# Films with (10-10) faces: mean nearest-neighbour distance, minimum direct gap and ionisation energy

For 8 films with (10-10) faces, this entry gives mean nearest-neighbour distance, minimum direct gap and ionisation energy as obtained from PBE calculations in VASP 6.6.1.

| crystal | crystal structure | film | mean nearest-neighbour distance (Å) | minimum direct gap (eV) | ionisation energy (eV) |
|---|---|---|---|---|---|
| MgTe(10-10) | – | 7 Å, Te at the surface | 2.94 | 1.9 | 5.6 |
| Ba3BiN(10-10) | P6_3/mmc | 20.2 Å | 2.92 | 0.5 | 3.0 |
| Mg3Te2Se(10-10) | – | 12 Å, Se at the surface | 2.66 | 2.4 | 5.8 |
| Mg4PBr5(10-10) | P-62m | 6.8 Å | 2.54 | 2.6 | 5.8 |
| Zn4TeS3(10-10) | – | 13 Å, Te at the surface | 2.37 | 0.8 | 4.4 |
| ZnS(10-10) | P6_3mc | 4.4 Å | 2.20 | 0.7 | 5.0 |
| Zn3Si2GeN6(10-10) | P31m | 9.4 Å | 1.79 | 0.7 | 5.1 |
| B6As2PN3(10-10) | P31m | 8.9 Å | 1.62 | 1.0 | 4.5 |

The mean nearest-neighbour distance ranges from 1.62 Å for B6As2PN3(10-10) to 2.94 Å for MgTe(10-10). Across these crystals, minimum direct gaps and mean nearest-neighbour distances vary without evident connection.